Consider the 11 crystals of four elements in the table below, whose band gaps have been obtained from HSEsol calculations run in the unnamed code. We start from structures that had already been relaxed with r2SCAN. Note that the column for the mean atomic mass comes from the formula alone and not from the calculations.

| crystal | mean atomic mass (u) | band gap (eV) |
|---|---|---|
| ScAl2GaN4 (P4/mmm) | 28.1 | 1.880 |
| AlInBN3 (P3m1) | 32.4 | 2.221 |
| Y2TiSiO7 (Cm) | 33.3 | 6.125 |
| Al2Ga4PN5 (P3m1) | 36.2 | 0.000 |
| Al3GaAsP3 (Pmm2) | 39.8 | 1.993 |
| Y2ScInN4 (Cm) | 49.2 | 1.926 |
| TaNb3P2N2 (Pm) | 68.7 | 0.000 |
| LaMnAsO (P4/nmm) | 71.2 | 1.708 |
| LaMnSbO (P4/nmm) | 82.9 | 1.210 |
| HgSiSnO (R3m) | 90.8 | 0.000 |
| Cu2AuPdSn2 (P4/nmm) | 111.3 | 0.000 |

There is a general tendency for the mean atomic mass to be lower in crystals whose band gap is larger, even if not every pair follows it. LaMnAsO and Al2Ga4PN5 go against this tendency. LaMnAsO has the larger band gap (1.708 eV against 0.000 eV), yet its mean atomic mass is higher: 71.2 u against 36.2 u.